The following data cover 15 crystals of space group P-43m. Their linear thermal expansion coefficient at 300 K, heat capacity at 300 K, entropy at 298 K and Poisson's ratio were calculated with PET-OMAD-S, using UPET.

<table>
<tr><th>crystal</th><th>linear thermal expansion at 300 K (×10⁻⁶/K)</th><th>isobaric heat capacity at 300 K (J/(K·mol of atoms))</th><th>entropy at 298 K (J/(K·mol of atoms))</th><th>Poisson's ratio</th></tr>
<tr><td>Al3BN4</td><td>3</td><td>14.3</td><td>8.85</td><td>0.2114</td></tr>
<tr><td>SiGe3C4</td><td>3</td><td>15.9</td><td>13.11</td><td>0.1831</td></tr>
<tr><td>AlB3As4</td><td>4</td><td>19.3</td><td>20.03</td><td>0.2301</td></tr>
<tr><td>Ga3BP4</td><td>4</td><td>20.8</td><td>23.29</td><td>0.2676</td></tr>
<tr><td>Li4Al4Si3Ge</td><td>13</td><td>21.6</td><td>21.78</td><td>0.1930</td></tr>
<tr><td>Mg3ZnS4</td><td>5</td><td>22.2</td><td>27.32</td><td>0.3531</td></tr>
<tr><td>Zn4S3O</td><td>6</td><td>22.2</td><td>28.05</td><td>0.3285</td></tr>
<tr><td>Ga3InP4</td><td>5</td><td>22.2</td><td>28.73</td><td>0.2785</td></tr>
<tr><td>Ga3AlAs4</td><td>6</td><td>23.1</td><td>32.40</td><td>0.2582</td></tr>
<tr><td>Zn4Se3O</td><td>7</td><td>23.2</td><td>33.20</td><td>0.3233</td></tr>
<tr><td>ZrTi3Ni4Sn4</td><td>9</td><td>23.5</td><td>29.94</td><td>0.2709</td></tr>
<tr><td>ZrHf3Ni4Sn4</td><td>8</td><td>23.9</td><td>33.33</td><td>0.2625</td></tr>
<tr><td>Cd4Te3Se</td><td>4</td><td>24.3</td><td>46.76</td><td>0.3613</td></tr>
<tr><td>Mg4NiAg3Sb4</td><td>18</td><td>24.6</td><td>37.52</td><td>0.3351</td></tr>
<tr><td>Na5Li3Te4</td><td>28</td><td>24.6</td><td>38.79</td><td>0.3100</td></tr>
</table>

The entropies at 298 K and Poisson's ratios broadly rise together: crystals with a higher entropy at 298 K mostly show a higher Poisson's ratio. Compare ZrHf3Ni4Sn4 with Mg3ZnS4: the entropy at 298 K is 33.33 J/(K·mol of atoms) for ZrHf3Ni4Sn4 and 27.32 J/(K·mol of atoms) for Mg3ZnS4, so higher for ZrHf3Ni4Sn4, whereas the Poisson's ratio of ZrHf3Ni4Sn4, 0.2625, is lower than that of Mg3ZnS4, 0.3531.

The comparison of Ga3AlAs4 with Zn4S3O gives a further exception. The entropy at 298 K is 32.40 J/(K·mol of atoms) for Ga3AlAs4 and 28.05 J/(K·mol of atoms) for Zn4S3O, so Ga3AlAs4 has the higher entropy at 298 K, yet its Poisson's ratio of 0.2582 is lower than the value of 0.3285 for Zn4S3O. The highest Poisson's ratio in the table belongs to Cd4Te3Se, at 0.3613, and the lowest to SiGe3C4, at 0.1831.